**The Fermi velocity, net spin moment per atom and density of states near the Fermi level of crystals that contain iron**

The values in the table are the Fermi velocity, net spin moment per atom and density of states near the Fermi level of 9 crystals that contain iron, each calculated with PBE in ABINIT.

\begin{tabular}{lrrr}
\hline
crystal & mean Fermi velocity (×10⁵ m/s) & net moment per atom (μB) & DOS within 0.2 eV of the Fermi level (states/eV per atom) \\
\hline
GaFe3 (Cu3Au type) & 2.908 & 1.77 & 0.416 \\
FeCoB2 (Amm2) & 2.051 & 0.21 & 0.633 \\
FeCo (CsCl type) & 3.743 & 2.29 & 0.643 \\
Fe3Si (Cu3Au type) & 2.673 & 1.59 & 0.697 \\
FeB (Cmcm) & 2.855 & 0.70 & 0.762 \\
Fe2Ni (I4/mmm) & 3.678 & 1.94 & 0.786 \\
Fe2Ni (CdI2 type) & 3.084 & 1.97 & 0.951 \\
VFe (CsCl type) & 3.140 & 0.40 & 1.155 \\
MnFeNi2 (P4/mmm) & 2.744 & 1.61 & 1.201 \\
\hline
\end{tabular}

- Where the Fermi velocity was higher, the net spin moment per atom was usually larger too.
- The tendency did not hold for VFe and MnFeNi2. Although VFe had the higher Fermi velocity, 3.140 ×10⁵ m/s against 2.744 ×10⁵ m/s, its net spin moment per atom was smaller (0.40 μB against 1.61 μB).
- The mean net spin moment per atom was 1.84 μB for the 3 crystals that contain nickel and 1.16 μB for the remainder.
- The Fermi velocity hardly separated GaFe3 from FeB (2.908 ×10⁵ m/s against 2.855 ×10⁵ m/s). The net spin moment per atom did, at 1.77 μB against 0.70 μB.
- At one end of the range was FeCo, with a net spin moment per atom of 2.29 μB. At the other was FeCoB2, with 0.21 μB.